# Crystals of space group R-3m compared by Fermi velocity, density of states near the Fermi level and formation energy

Values for Fermi velocity, density of states near the Fermi level and formation energy of 8 crystals of space group R-3m come from TPSS calculations run in VASP 6.6.1. Mean atomic mass comes straight from the formula, not from the calculations.

```
crystal  mean atomic mass (u)  mean Fermi velocity (×10⁵ m/s)  DOS within 0.2 eV of the Fermi level (states/eV per atom)  formation energy (eV/atom)
LiBi                   107.96                             9.8                                                        0.4                     −0.3821
Ni2SeS                  57.10                             5.0                                                        0.6                     −0.1507
AuPd                   151.69                             4.9                                                        0.7                     −0.0627
AgPt                   151.48                             8.4                                                        0.4                     −0.0573
AuPt                   196.03                             6.4                                                        0.6                      0.0249
CeZr                   115.67                             2.7                                                        2.3                      0.1431
CeHf                   159.31                             2.6                                                        2.4                      0.2000
CeTi                    93.99                             2.3                                                        2.6                      0.2801
```

Where the Fermi velocity is higher, the density of states near the Fermi level is mostly lower. Down the group, the density of states near the Fermi level is not monotonic (CeTi 2.6 states/eV per atom, CeZr 2.3 states/eV per atom, CeHf 2.4 states/eV per atom). Averaged over the 3 crystals that contain cerium, the density of states near the Fermi level is 2.4 states/eV per atom, against 0.5 states/eV per atom for the rest.